## Calculated volume per atom and density for crystals of four elements

This table gives calculated values of the volume per atom and density for 10 crystals of four elements, obtained with PET-MAD-S 1.6 in UPET 0.3.1. The mean atomic mass is obtained from the formula alone and is not an outcome of the calculations.

| crystal | structure | volume per atom (Å³) | mean atomic mass (u) | density (g/cm³) |
|---|---|---|---|---|
| K2ZrZnO4 | F-43m | 21.77 | 37.3 | 2.849 |
| TiSi2Ge4Sn | P-42m | 24.16 | 64.2 | 4.409 |
| Zn3Be2Te3S2 | Cm | 22.59 | 66.1 | 4.859 |
| Ag6AsPS6 | R3 | 21.52 | 67.5 | 5.211 |
| ZrHfSi2O8 | I-4m2 | 10.87 | 37.8 | 5.779 |
| PbBIF4 | F-43m | 17.19 | 60.1 | 5.808 |
| AlGa2InO6 | R3 | 10.02 | 37.7 | 6.254 |
| YAlInN3 | P3m1 | 11.76 | 45.5 | 6.421 |
| CoNiSiGe | Pmc2_1 | 12.34 | 54.6 | 7.343 |
| Co3PtSi3Ge | R3 | 11.86 | 66.1 | 9.255 |

There is a general tendency for the density to be lower where the volume per atom is larger. Compare CoNiSiGe (volume per atom 12.34 Å³, density 7.343 g/cm³) with ZrHfSi2O8 (volume per atom 10.87 Å³, density 5.779 g/cm³). The volume per atom is larger for CoNiSiGe, but the density is higher, contrary to the tendency.

The higher density of CoNiSiGe despite its larger volume per atom follows from its mean atomic mass of 54.6 u, against 37.8 u for ZrHfSi2O8. Density equals mean atomic mass divided by volume per atom, and here the mass ratio exceeds the volume ratio. Of the crystals in the table, 3 contain germanium. Their mean density is 7.002 g/cm³, against 5.312 g/cm³ for the remaining crystals. Although the volume per atom of YAlInN3 (11.76 Å³) is close to that of Co3PtSi3Ge (11.86 Å³), the density of YAlInN3 is 6.421 g/cm³, clearly different from the 9.255 g/cm³ of Co3PtSi3Ge. The density is highest for Co3PtSi3Ge (9.255 g/cm³) and lowest for K2ZrZnO4 (2.849 g/cm³).